Debye temperature, longitudinal speed of sound, maximum zone-centre phonon frequency without LO shift and bulk modulus in a set of crystals that contain ruthenium

Here I report calculated Debye temperature, longitudinal speed of sound, maximum zone-centre phonon frequency without LO shift and bulk modulus for 9 crystals that contain ruthenium. All values come from PET-MAD-S 1.6+D3(BJ) calculations carried out in UPET.

| crystal | structure | elastic Debye temperature (K) | longitudinal speed of sound (km/s) | max. phonon at Γ, no LO shift (cm⁻¹) | bulk modulus (GPa) |
|---|---|---|---|---|---|
| TaRuBi | half-Heusler | 252.26 | 4.42 | 221.47 | 190.0 |
| TaRuAs | half-Heusler | 322.31 | 5.06 | 253.33 | 199.8 |
| TaRuP | half-Heusler | 362.95 | 5.64 | 305.95 | 227.6 |
| RuSb2 | Pnnm | 365.88 | 5.10 | 243.40 | 120.4 |
| GaRu2P | P2_1 | 403.65 | 5.40 | 454.49 | 165.5 |
| RuAs2 | Pnnm | 483.80 | 6.05 | 312.82 | 147.4 |
| RuAsP | Pmn2_1 | 538.50 | 6.54 | 438.56 | 151.7 |
| Al4RuOs | C2/m | 548.49 | 6.49 | 464.99 | 169.9 |
| RuP2 | Pnnm | 610.87 | 7.14 | 473.18 | 148.5 |

Of all entries, RuP2 has the highest Debye temperature (610.87 K) and TaRuBi the lowest (252.26 K). Crystals with a higher Debye temperature tend to have a higher longitudinal speed of sound as well. An exception is found for RuSb2 and TaRuP: the Debye temperature of RuSb2 is higher (365.88 K against 362.95 K), yet its longitudinal speed of sound is lower (5.10 km/s against 5.64 km/s). The mean Debye temperature is 312.51 K for the 3 crystals that contain tantalum and 491.87 K for those that do not.